### Electronic permittivity, effective hole mass, density and band gap of crystals that contain nitrogen

The table lists the electronic permittivity, effective hole mass, density and band gap of 13 crystals that contain nitrogen, calculated with PBE in the unnamed code.

```
crystal            electronic relative permittivity  hole mass (mₑ)  density (g/cm³)  band gap (eV)
Si3N4 (P6_3/m)                                 4.28           1.036              3.1          4.254
Sc3AlGa2N6 (Cm)                                6.34           0.818              4.2          2.430
YAlGaN3 (Cm)                                   5.86           1.252              4.8          2.422
ScGa2N3 (Cm)                                   6.42           0.820              4.9          2.036
ScGa5N6 (P3m1)                                 6.24           0.539              5.4          1.869
YAlGa2N4 (Pm)                                  6.17           2.973              5.0          1.642
ScAl2InN4 (P3m1)                               5.86           0.851              4.3          1.618
Sc3In2N5 (C2/m)                                9.68           0.447              6.0          1.600
Sc3GaInN5 (Cm)                                 9.80           0.466              5.6          1.491
SiGe3Sn2N8 (R-3m)                              7.51           0.920              6.4          1.470
Sc2AlInN4 (Cm)                                 8.73           0.494              5.4          1.328
YScGaN3 (Imm2)                                 9.89           0.555              5.6          0.990
Sc3AlInN5 (R3m)                                8.97           0.610              5.1          0.927
```

In most cases, the crystal with the higher density also has the higher electronic permittivity. This does not hold for SiGe3Sn2N8 and Sc3GaInN5. The density of SiGe3Sn2N8, 6.4 g/cm³, exceeds the 5.6 g/cm³ of Sc3GaInN5, but the electronic permittivity of SiGe3Sn2N8 is lower: 7.51 against 9.80. Average electronic permittivity of the 9 crystals that contain scandium: 7.99. Of the others: 5.96.